# Table of transverse speed of sound, density and bulk modulus for crystals of space group C2/m

The table below lists the transverse speed of sound, density and bulk modulus of 16 crystals of space group C2/m, all calculated with PET-OMAD-S in UPET 0.3.1.

| crystal | transverse speed of sound (km/s) | density (g/cm³) | bulk modulus (GPa) |
|---|---|---|---|
| HfTa2W2C5 | 3.2 | 14.8 | 301.33 |
| Ti6CN5 | 5.7 | 5.5 | 282.94 |
| HfTi2V3N6 | 4.4 | 7.7 | 276.01 |
| HfTi2MoC4 | 4.3 | 8.3 | 248.97 |
| Sc4GaN5 | 5.3 | 4.9 | 197.81 |
| LaSc6GaN8 | 4.5 | 5.2 | 180.80 |
| YSc2Ga3N6 | 4.4 | 5.8 | 165.70 |
| YInN2 | 3.6 | 7.1 | 165.05 |
| Si | 4.6 | 2.2 | 81.27 |
| YAg2PS4 | 2.1 | 5.2 | 76.83 |
| SrCaCd4P4 | 2.6 | 5.2 | 55.82 |
| Na3Sc2InS6 | 3.1 | 3.2 | 50.96 |
| Pb6Te2SeS3 | 1.7 | 8.1 | 47.39 |
| SrCaMg4Sb4 | 2.5 | 4.1 | 40.56 |
| YTlTeS | 1.9 | 6.6 | 39.46 |
| InCdS2Br | 2.0 | 5.2 | 38.65 |

A higher bulk modulus mostly comes with a higher transverse speed of sound. Not every crystal fits. HfTa2W2C5 has a bulk modulus of 301.33 GPa and Si one of 81.27 GPa, so the bulk modulus of HfTa2W2C5 is higher. Yet the transverse speed of sound of HfTa2W2C5 is lower: 3.2 km/s against 4.6 km/s. Ti6CN5 has the highest transverse speed of sound in the table, at 5.7 km/s, and Pb6Te2SeS3 the lowest, at 1.7 km/s.